Surface energy, mean nearest-neighbour distance, electron affinity and minimum direct gap of films that contain aluminium

Calculated values of the surface energy, mean nearest-neighbour distance, electron affinity and minimum direct gap for 14 films that contain aluminium are collected in the table. The calculations used r2SCAN in the unnamed plane-wave code.

```
crystal	crystal structure	film	surface energy (J/m²)	mean nearest-neighbour distance (Å)	electron affinity (eV)	minimum direct gap (eV)
AlGa2InSb4(11-20)	R3m	8.8 Å	0.51	2.6703	3.89	1.27
Al2GaIn2As5(11-20)	R3m	4.1 Å	0.54	2.4516	3.57	2.19
Al2Ga2InSb5(11-20)	R3m	6.6 Å	0.57	2.6721	4.64	0.57
AlAs(10-10)	wurtzite	3.5 Å	0.61	2.3850	2.97	2.95
Al4GaAs5(010)	Cm	4.0 Å	0.66	2.3838	3.61	2.42
Al3In3SbAs3P2(10-10)	P31m	6.2 Å	0.67	2.4393	4.30	1.51
AlInP2(010)	Pmc2_1	13.8 Å	0.73	2.4145	3.81	2.10
Al3Ga3Sb2As4(010)	Cm	12.5 Å	0.78	2.4827	4.05	1.15
AlP(11-20)	wurtzite	5.8 Å	1.01	2.3270	4.34	1.82
Al2CS(11-20)	R3m	8.7 Å	1.31	1.9984	3.76	1.10
NaAlO2(11-20)	R-3m	4.3 Å	1.81	1.9400	1.96	2.96
Al4C3(11-20)	R-3m	5.0 Å	2.15	1.9455	4.25	0.65
GaAlN2(100)	P-4m2	4.7 Å	2.35	1.8430	3.73	1.94
Sc4AlInN6(010)	C2/m	14.0 Å	2.80	2.1136	2.56	0.93
```

A higher surface energy mostly goes with a smaller mean nearest-neighbour distance in this table. Compare Al3Ga3Sb2As4(010) with AlAs(10-10). The surface energy of Al3Ga3Sb2As4(010) is higher (0.78 J/m² against 0.61 J/m²), while its mean nearest-neighbour distance is larger (2.4827 Å against 2.3850 Å). At the top of the range of mean nearest-neighbour distance is Al2Ga2InSb5(11-20) with 2.6721 Å. At the bottom is GaAlN2(100) with 1.8430 Å.